Here 11 crystals that contain germanium are set out with their band gap and elastic constant C13. None of these figures is measured: each was computed with r2SCAN in VASP.

```
crystal               band gap (eV)  C13 (GPa)
GeSnTe2 (P4/mmm)               0.00       0.21
GeSnSe2 (P4/mmm)               0.00      10.58
GeSnS2 (P4/mmm)                0.00      14.72
GeS2 (I-42d)                   2.98      25.19
GeSn (P-3m1)                   0.00      27.87
SrSi2Ge2 (P-3m1)               0.00      29.87
In4GeBi2Te (I-42m)             0.00      30.65
SiGe (R-3m)                    0.64      33.96
Sc2FeGe2Sn4 (I4/mmm)           0.00      58.33
CdGeP2 (I-42d)                 1.24      58.57
Ge3C (P-4m2)                   0.00      63.01
```

At one end of the range of elastic constants C13 stands Ge3C, with 63.01 GPa. At the other end is GeSnTe2, with 0.21 GPa. The elastic constant C13 does not follow the band gap in any obvious way here. The 5 crystals that contain tin have a mean elastic constant C13 of 22.34 GPa, while the others average 40.21 GPa.